# Calculated density of states near the Fermi level and substitution energy of point defects in crystals that contain lanthanum

This table brings together the density of states near the Fermi level and substitution energy of 12 point defects in crystals that contain lanthanum. The numbers come from calculations with PBEsol in VASP.

| crystal | crystal structure | defect | DOS within 0.4 eV of the Fermi level (states/eV per atom) | substitution energy (eV) |
|---|---|---|---|---|
| LaRhGe3 | I4mm | Sn-doped, cell of 25 atoms | 0.322 | 0.34 |
| La3Ag4Sn4 | Immm | Sr-doped, cell of 33 atoms | 0.318 | 0.59 |
| LaB6 | Pm-3m | Ba-doped, cell of 56 atoms | 0.127 | 0.85 |
| LaTe3 | – | Br-doped, sheet, cell of 32 atoms | 0.659 | -1.89 |
| LaCoO3 | R-3c | Sn-doped, cell of 40 atoms | 0.477 | -0.89 |
| La5Sb3 | P6_3/mcm | Bi-doped, cell of 32 atoms | 1.040 | 0.45 |
| LaAl6 | P4/nbm | Zr-doped, cell of 28 atoms | 0.322 | 1.05 |
| La3Al11 | Immm | Sc-doped, cell of 28 atoms | 0.374 | 0.86 |
| LaSb | rock salt | Hf-doped, cell of 32 atoms | 0.207 | 1.97 |
| LaGa2PtIr | Cmme | Sn-doped, cell of 30 atoms | 0.544 | 0.56 |
| La2MgCoO6 | R-3 | Ir-doped, cell of 40 atoms | 0.427 | 0.69 |
| KLaTa2O6 | P4/mmm | N-doped, cell of 30 atoms | 0.265 | 2.26 |

N-doped KLaTa2O6 stands out with the highest substitution energy in the table (2.26 eV), and Br-doped LaTe3 has the lowest substitution energy (-1.89 eV). Sorting the table by density of states near the Fermi level shows that the substitution energy mostly goes the other way, so a higher density of states near the Fermi level tends to go with a lower substitution energy. An exception to this trend shows up with Sc-doped La3Al11 and Sr-doped La3Ag4Sn4. Although Sc-doped La3Al11 has the higher density of states near the Fermi level of the two (0.374 states/eV per atom against 0.318 states/eV per atom), its substitution energy is higher, at 0.86 eV against 0.59 eV. The same happens with Ir-doped La2MgCoO6 and Sn-doped LaRhGe3. Although Ir-doped La2MgCoO6 has the higher density of states near the Fermi level of the two (0.427 states/eV per atom versus 0.322 states/eV per atom), its substitution energy is higher, with 0.69 eV for Ir-doped La2MgCoO6 against 0.34 eV for Sn-doped LaRhGe3. We consider neutral defects only, with energies given for atoms exchanged with the pure elements.